The table lists effective electron mass, minimum direct gap and density for 12 crystals of four elements, calculated with r2SCAN in VASP.

| crystal | structure | electron mass (mₑ) | minimum direct gap (eV) | density (g/cm³) |
|---|---|---|---|---|
| NaIn3Sb2Te2 | P-4m2 | 0.07 | 0.47 | 4.87 |
| YSc2AlN4 | P4/mmm | 0.25 | 0.60 | 4.63 |
| Ga2B3AsN4 | Imm2 | 0.37 | 0.74 | 5.31 |
| HfGeSn2As4 | Cm | 0.65 | 0.86 | 5.62 |
| AlGaInAs3 | Imm2 | 0.07 | 0.96 | 4.91 |
| MgZnCd2Se4 | Cm | 0.14 | 1.57 | 4.92 |
| Mg3Zn2Hg3S8 | C2/m | 0.57 | 1.89 | 5.33 |
| CsScNb2O7 | P4/mmm | 0.51 | 1.92 | 4.78 |
| Ba3TiSn2O9 | P4/mmm | 0.27 | 2.40 | 6.80 |
| BaSr2Ti3O9 | P4/mmm | 0.62 | 2.53 | 5.42 |
| Mg2ZnCdO4 | P4/mmm | 0.24 | 2.97 | 5.65 |
| SrLi2Ta2O7 | I4/mmm | 0.45 | 3.11 | 6.74 |

On the whole, the minimum direct gap is larger for crystals whose density is higher. An exception: Ga2B3AsN4 has a higher density than CsScNb2O7 (5.31 g/cm³ against 4.78 g/cm³), yet its minimum direct gap is smaller (0.74 eV against 1.92 eV). Likewise, HfGeSn2As4 has a higher density than MgZnCd2Se4 (5.62 g/cm³ vs. 4.92 g/cm³), while its minimum direct gap is smaller (0.86 eV vs. 1.57 eV).

Some of these crystals exist only on paper, and calculations of this kind do not show which of them can be made.